Below are the ionisation energy, band gap and electron affinity of 9 films that contain gallium. All values come from LDA calculations run in CP2K 2026.2. Geometries come from a prior relaxation with r2SCAN.

```
crystal             crystal structure    film  ionisation energy (eV)  band gap (eV)  electron affinity (eV)
Ga3In2SbAs4(11-20)                R3m   6.3 Å                    5.03          0.344                     4.7
GaInAsN(11-20)                    R3m   7.2 Å                    4.79          0.267                     4.5
GaAlAs2(100)                   Pmn2_1  10.1 Å                    5.19          0.817                     4.4
Al3Ga2As5(11-20)                  R3m   8.0 Å                    5.27          1.106                     4.2
Al2Ga3As5(100)                  I-4m2   8.0 Å                    5.16          1.048                     4.1
AlGa4Sb5(100)                    Imm2   8.8 Å                    4.75          0.659                     4.1
AlGaAsP(11-20)                   P3m1   9.8 Å                    5.42          1.378                     4.0
Ga5Sb2As2P(11-20)                 R3m   4.1 Å                    5.24          1.291                     3.9
GaAlN2(100)                    Pca2_1   5.4 Å                    5.92          2.232                     3.7
```

GaAlN2(100) shows the highest ionisation energy in the table (5.92 eV). The lowest ionisation energy belongs to AlGa4Sb5(100) (4.75 eV). As a rule, the ionisation energy rises as the band gap rises, although individual crystals deviate. One exception is Al2Ga3As5(100) compared with GaAlAs2(100). Its band gap of 1.048 eV exceeds the 0.817 eV of GaAlAs2(100), while its ionisation energy of 5.16 eV is lower than the 5.19 eV of GaAlAs2(100).